**Calculated effective electron masses of crystals that contain phosphorus**

Calculated effective electron masses are given for 8 crystals that contain phosphorus. The calculations used RPBE and were run in GPAW. Geometry relaxation had been carried out with PBEsol and was not repeated here. Mean atomic masses follow from the formula of each crystal and are not results of the calculations.

```
crystal        structure  electron mass (mₑ)  mean atomic mass (u)
Ga2InAsP2           P3m1                0.07                 65.19
Al2GaIn3As3P3         Cm                0.09                 65.49
Al2In2SbAsP2        Pmm2                0.12                 67.78
Cd2Ag2AsPO8         Amm2                0.31                 48.17
BPC2              P222_1                0.39                 16.45
InPS4                I-4                0.39                 45.67
AlInP2              P3m1                0.41                 50.94
B2PN                P3m1                0.42                 16.65
```

The mean atomic mass and the effective electron mass broadly move in opposite directions: a higher mean atomic mass usually comes with a smaller effective electron mass. Al2In2SbAsP2 and Ga2InAsP2 do not follow this tendency. Al2In2SbAsP2 has the higher mean atomic mass (67.78 u against 65.19 u), but its effective electron mass (0.12 mₑ) is larger than that of Ga2InAsP2 (0.07 mₑ). The largest effective electron mass in the table belongs to B2PN (0.42 mₑ), the smallest to Ga2InAsP2 (0.07 mₑ).